### Computed density and volume per atom of selected crystals of space group I4_1/amd

Using PBEsol as implemented in VASP, the density and volume per atom of 8 crystals of space group I4_1/amd were calculated. The results are shown below. The mean atomic mass follows from the formula, so it is not a calculated result.

```
crystal,density (g/cm³),mean atomic mass (u),volume per atom (Å³)
Se,6.1,79.0,21.55
Zr,6.7,91.2,22.52
Sc,3.2,45.0,23.53
Re,19.4,186.2,15.98
PbH2,6.5,69.7,17.84
MgH2,1.3,8.8,11.17
Tl,11.3,204.4,30.13
Cl,1.7,35.5,33.99
```

At 19.4 g/cm³, the density of Re is the highest listed here. The lowest value, 1.3 g/cm³, is that of MgH2. Taken as a whole, the table shows a tendency for the mean atomic mass to be higher in crystals whose density is higher. Not every pair follows the pattern. For Re and Tl, the densities are 19.4 g/cm³ and 11.3 g/cm³, so Re has the higher density, yet the mean atomic masses are 186.2 u and 204.4 u, and the mean atomic mass of Re is the lower one. The lower density of Tl compared with Re comes from its volume per atom, 30.13 Å³ against 15.98 Å³. This outweighs the heavier atoms of Tl, since density is simply mean atomic mass over volume per atom.